### Computed minimum direct gap and effective electron mass of crystals of four elements

For 16 crystals of four elements, minimum direct gap and effective electron mass were calculated with r2SCAN in GPAW and are given in the table. The structures used here came from an earlier relaxation with PBE. The mean atomic mass was not calculated but followed from the formula.

| crystal | minimum direct gap (eV) | mean atomic mass (u) | electron mass (mₑ) |
|---|---|---|---|
| Sr2HfSnO6 (I4/m) | 4.65 | 57 | 0.39 |
| LiScAs2O7 (C2) | 4.26 | 29 | 0.59 |
| BaSrTi2O6 (P4mm) | 2.80 | 42 | 0.68 |
| Sr2TiSnO6 (I4/m) | 3.33 | 44 | 0.62 |
| SnPbTeSe (R3m) | 0.41 | 133 | 0.13 |
| Ga2InB3N6 (P3m1) | 0.88 | 31 | 0.51 |
| Li8TiGeO8 (Amm2) | 5.06 | 17 | 1.13 |
| Al3Ga2InN6 (Cm) | 2.43 | 35 | 0.23 |
| Be2InN2Cl (P-6m2) | 1.20 | 33 | 0.29 |
| La2YScO6 (P-3m1) | 2.56 | 51 | 0.55 |
| K2NbBiO6 (Fm-3m) | 0.62 | 48 | 0.24 |
| AlGa2As2P (P3m1) | 1.24 | 58 | 0.10 |
| Sr2ZrTiO6 (P4/mmm) | 2.87 | 41 | 0.68 |
| Sr2ZrSnO6 (I4/m) | 4.49 | 48 | 0.50 |
| YScBN3 (P3m1) | 1.62 | 31 | 0.33 |
| Cs2NaBiF6 (Fm-3m) | 5.65 | 61 | 4.21 |

A tendency showed between effective electron mass and minimum direct gap: the two mostly rose together. Against this tendency, BaSrTi2O6 had a larger effective electron mass than Sr2HfSnO6 (0.68 mₑ and 0.39 mₑ) but a smaller minimum direct gap (2.80 eV and 4.65 eV).

The 4 crystals that contain nitrogen had a mean minimum direct gap of 1.53 eV, the others one of 3.16 eV. At the top of the range in minimum direct gap stood Cs2NaBiF6 with 5.65 eV, and at the bottom SnPbTeSe with 0.41 eV. Down the group (Sr2TiSnO6 3.33 eV, Sr2ZrSnO6 4.49 eV, Sr2HfSnO6 4.65 eV), the minimum direct gap went up step by step.